Here we compare 11 crystals that contain titanium. We calculate their Debye temperature, longitudinal speed of sound and density with rigid-ion Morse, using LAMMPS.

```
crystal,elastic Debye temperature (K),longitudinal speed of sound (km/s),density (g/cm³)
BaZrTi2O7 (Imma),591,7.35,5.213
TiO2 (Fd-3m),427,8.13,1.899
BaCaTi2O6 (Fm-3m),626,7.66,5.042
TiSiO4 (C222_1),419,4.50,2.044
TiO2 (Pa-3),756,9.24,4.453
Zr2TiSnO8 (Pmma),665,8.51,5.474
TiZnNi3SiO8 (R3m),626,7.48,5.263
Ca2ZrTiO6 (P4/mmm),693,8.69,4.077
Zr2TiSiO8 (I-4),689,8.70,5.105
Ti2Mn3NiO8 (R-3m),564,7.07,4.634
Ti2Sn3O10 (P4_2/mnm),668,8.00,5.971
```

We find the highest Debye temperature for TiO2 (Pa-3), at 756 K, and the lowest Debye temperature for TiSiO4, at 419 K. On the whole, the crystals with the higher Debye temperature also have the higher longitudinal speed of sound. Compare TiZnNi3SiO8 and TiO2 (Fd-3m). The Debye temperature of TiZnNi3SiO8 is higher, 626 K against 427 K, but its longitudinal speed of sound is lower: 7.48 km/s against 8.13 km/s.